The table below holds the maximum atomic spin moment, maximum shift of a host atom and maximum gap near the Fermi level for 11 point defects in crystals that contain gallium. All values are computed with PBE in the unnamed code.

| crystal | crystal structure | defect | max. spin moment of an atom (μB) | max. shift of a host atom (Å) | max. gap near the Fermi level (eV) |
|---|---|---|---|---|---|
| GaBO3 | R-3c | B vacancy, cell of 39 atoms | 0.7 | 0.068 | 2.787 |
| AlGaGeO5 | Pc | Al vacancy (5-fold site), cell of 31 atoms | 0.5 | 0.539 | 2.222 |
| Ga3InO6 | R3 | Ga vacancy (site 1 of 3), cell of 39 atoms | 0.4 | 0.387 | 1.580 |
| AlGaO3 | R32 | Ga vacancy, cell of 39 atoms | 0.4 | 0.363 | 3.455 |
| Sc2AlGaO6 | R3 | Al vacancy, cell of 39 atoms | 0.3 | 0.348 | 4.247 |
| Al2GaP3 | Cm | Ga vacancy (site 2 of 2), cell of 23 atoms | 0.2 | 0.858 | 1.393 |
| AlGa5P6 | P3m1 | Ga vacancy (site 1 of 5), cell of 47 atoms | 0.2 | 0.085 | 0.926 |
| Ga3AsP2 | P3m1 | Ga vacancy (next to 4 P), cell of 23 atoms | 0.2 | 0.119 | 0.708 |
| Ga2In2AsP3 | Cmm2 | In vacancy, cell of 31 atoms | 0.1 | 0.440 | 0.367 |
| Ga2CdSe4 | I-4 | Ga vacancy (site 1 of 2), cell of 34 atoms | 0.1 | 0.810 | 0.804 |
| GaAlN2 | Cm | Ga interstitial, cell of 49 atoms | 0.1 | 0.883 | 1.217 |

The maximum gap near the Fermi level is largest for the Al vacancy in Sc2AlGaO6, at 4.247 eV, and smallest for the In vacancy in Ga2In2AsP3, at 0.367 eV. Most crystals with a larger maximum atomic spin moment also come out with a larger maximum gap near the Fermi level. The Al vacancy in AlGaGeO5 has a larger maximum atomic spin moment than the Al vacancy in Sc2AlGaO6 (0.5 μB against 0.3 μB), yet its maximum gap near the Fermi level is smaller (2.222 eV against 4.247 eV). I split the table into the 5 crystals that contain oxygen and the others. The mean maximum gap near the Fermi level is 2.858 eV for the first group and 0.903 eV for the second.